Crystals that contain ruthenium compared by Fermi velocity and volume per atom

The table below lists the Fermi velocity and volume per atom of 9 crystals that contain ruthenium, all calculated with optB88-vdW in VASP.

\begin{tabular}{lrrr}
\hline
crystal & structure & mean Fermi velocity (×10⁵ m/s) & volume per atom (Å³) \\
\hline
CuAgIrRu & P3m1 & 4.47 & 14.633 \\
NiPtRu2 & P2/m & 3.02 & 13.672 \\
RuMo & Pmma & 3.53 & 14.823 \\
NiRu & R-3m & 3.64 & 12.460 \\
TiNbRu2 & Heusler & 3.17 & 15.330 \\
VRu & CsCl type & 2.96 & 13.524 \\
AlRu & CsCl type & 5.39 & 13.522 \\
TaCo2Ru & P4/mmm & 3.22 & 12.947 \\
NiRuSi2 & P4mm & 2.52 & 12.695 \\
\hline
\end{tabular}

The volume per atom does not follow the Fermi velocity in any recognisable way in this set. If we take only the 3 crystals that contain nickel, we find a mean volume per atom of 12.942 Å³, compared with 14.130 Å³ for all others. The volume per atom is largest for TiNbRu2, at 15.330 Å³, and smallest for NiRu, at 12.460 Å³.